### Maximum zone-centre phonon frequency without LO shift, formation energy, minimum optical phonon frequency and bulk modulus of crystals that contain silicon

UPET calculations with PET-OMAD-S gave the maximum zone-centre phonon frequency without LO shift, formation energy, minimum optical phonon frequency and bulk modulus of the 6 crystals that contain silicon set out in the table.

```
crystal      structure  max. phonon at Γ, no LO shift (cm⁻¹)  formation energy (eV/atom)  min. optical phonon at Γ (cm⁻¹)  bulk modulus (GPa)
Ti2SiGe           P2/m                                   358                       −0.58                              127               125.5
Si2GeSn          P-4m2                                   369                        0.10                               77                65.8
W2Si3Ge           Amm2                                   403                       −0.32                              145               207.9
HfW2Si6           C222                                   412                       −0.44                              122               185.8
Ti2Ru3MoSi3       Amm2                                   461                       −0.72                               98               215.3
Ti3W3Si4          Amm2                                   487                       −0.60                               98               198.8
```

Taken across the table, the crystals with the higher bulk modulus mostly show the higher maximum zone-centre phonon frequency without LO shift too. It does not hold for Ti2SiGe against Si2GeSn: bulk modulus 125.5 GPa against 65.8 GPa, but maximum zone-centre phonon frequency without LO shift 358 cm⁻¹ against 369 cm⁻¹, so the maximum zone-centre phonon frequency without LO shift of Ti2SiGe is lower.